# Calculated band gaps of crystals of space group P2_1/c

VASP 6.6.1 calculations with HSE06 gave the band gaps of the 12 crystals of space group P2_1/c tabulated below. All calculations use structures relaxed earlier with r2SCAN. The formula, not the calculation, gives the mean atomic mass.

| crystal | band gap (eV) | mean atomic mass (u) |
|---|---|---|
| NaBO2 | 6.107 | 16.4 |
| Na3ScF6 | 9.354 | 22.8 |
| Na3LuF6 | 8.579 | 35.8 |
| ZrO2 | 5.229 | 41.1 |
| CuP2 | 1.550 | 41.8 |
| RuP4 | 1.559 | 45.0 |
| ZrS2 | 1.502 | 51.8 |
| CdP2 | 1.238 | 58.1 |
| ZrSe2 | 1.034 | 83.1 |
| IrP2 | 1.197 | 84.7 |
| Bi2O3 | 3.296 | 93.2 |
| AuO | 0.946 | 106.5 |

The largest band gap belongs to Na3ScF6 (9.354 eV), the smallest band gap to AuO (0.946 eV). A higher mean atomic mass tends to go with a smaller band gap. The tendency fails for Bi2O3 compared with ZrS2: mean atomic mass 93.2 u against 51.8 u, yet band gap 3.296 eV against 1.502 eV, so its band gap is larger despite its higher mean atomic mass. Down the group, the band gap decreases step by step: ZrO2 5.229 eV, ZrS2 1.502 eV, ZrSe2 1.034 eV.